The mean nearest-neighbour distance, density and formation energy tabulated here were calculated for 14 crystals of four elements. The calculations used MACE-MPA-0 and were run in MACE.

```
crystal             mean nearest-neighbour distance (Å)  density (g/cm³)  formation energy (eV/atom)
Li2AlGaO4 (C222_1)                                1.841            3.200                       -2.51
Ta3NbAl4O16 (Immm)                                1.957            6.501                       -3.01
SrCaTi2O6 (P4/mmm)                                2.112            4.416                       -3.26
TiGe2SnO6 (Fm-3m)                                 2.122            5.433                       -1.62
YSc2Al2N5 (R3m)                                   2.181            4.613                       -1.50
BaCaNb2O6 (P4/mmm)                                2.199            5.564                       -2.86
Ba2ZrTaO6 (Fm-3m)                                 2.238            7.230                       -3.19
Y2Sc2InN5 (R3m)                                   2.345            5.736                       -1.38
Al4SbAs2P (Pm)                                    2.453            3.560                       -0.41
GaInAsP (Pc)                                      2.456            4.818                       -0.31
Fe2Ni2PdPt3 (Pmm2)                                2.637           13.848                       -0.17
Hg5Te2SeS2 (I4mm)                                 2.800            9.059                        0.01
ZrInCuBi (P4/nmm)                                 2.907            9.214                       -0.10
Cs2LaLuS4 (C2/m)                                  2.946            4.822                       -1.84
```

- Taken as a whole, the table suggests that a larger mean nearest-neighbour distance usually accompanies a higher formation energy.
- An exception is Al4SbAs2P compared with Cs2LaLuS4: although the formation energy of Al4SbAs2P is higher (-0.41 eV/atom against -1.84 eV/atom), its mean nearest-neighbour distance is smaller (2.453 Å against 2.946 Å).
- The highest formation energy in the table belongs to Hg5Te2SeS2 (0.01 eV/atom). The lowest formation energy belongs to SrCaTi2O6 (-3.26 eV/atom).
- Among the crystals that contain oxygen, 6 in all, the mean formation energy comes to -2.74 eV/atom, whereas the other entries give a mean of -0.71 eV/atom.